Crystals that contain tantalum and their calculated density, bulk modulus and elastic constant C11

Below are calculated values of the density, bulk modulus and elastic constant C11 for 19 crystals that contain tantalum, obtained with PET-MAD-S 1.6 in UPET 0.3.1.

```
crystal       structure  density (g/cm³)  bulk modulus (GPa)  C11 (GPa)
Ta7Nb             Im-3m           15.534              131.52      157.6
TaW2CN2           P-6m2           15.527              290.54      487.6
Ti2Ta3V2C7         R-3m            9.557              234.64      442.2
HfTa2NbC4        I4/mmm           12.419              257.05      604.6
TaMoSiC             R3m            9.865              209.63      292.8
TaNb3VN5            R3m            9.287              249.62      342.4
Ta4MoC5            R-3m           13.343              263.64      440.1
Ta4InTe4Se4       F-43m            7.953               53.01       66.2
Ta2AsP            P-6m2           11.757              164.02      240.8
ZrTaCN           P4/mmm           10.597              229.41      386.4
ZrTaNb2N4         P-6m2            9.719              241.45      480.4
Ta4CN              P312           15.313              253.91      395.5
Ta3V3GaGe            R3           11.375              164.29      251.6
TaWMoN3            P3m1           13.450              286.04      479.3
TiTa5Al2C4         P3m1           11.128              165.58      292.3
TaRh3        Cu3Au type           14.050              239.60      384.4
TiTaAl6           P-6m2            5.199              107.36      187.4
TaNbCN            P-6m2           11.086              256.20      470.8
TaNb2Ru9         P4/mmm           12.136              240.16      290.6
```

The highest elastic constant C11 in the table belongs to HfTa2NbC4, at 604.6 GPa, while Ta4InTe4Se4 has the lowest, at 66.2 GPa. On the whole, crystals with a higher bulk modulus also tend to have a higher elastic constant C11, although the trend is not without exceptions.

TaNb3VN5 and Ti2Ta3V2C7 run against this tendency. Although the bulk modulus of TaNb3VN5 is higher, 249.62 GPa as against 234.64 GPa, its elastic constant C11 (342.4 GPa) is lower than that of Ti2Ta3V2C7 (442.2 GPa). The mean elastic constant C11 is 423.6 GPa among the 9 crystals that contain carbon and 288.1 GPa among those that do not.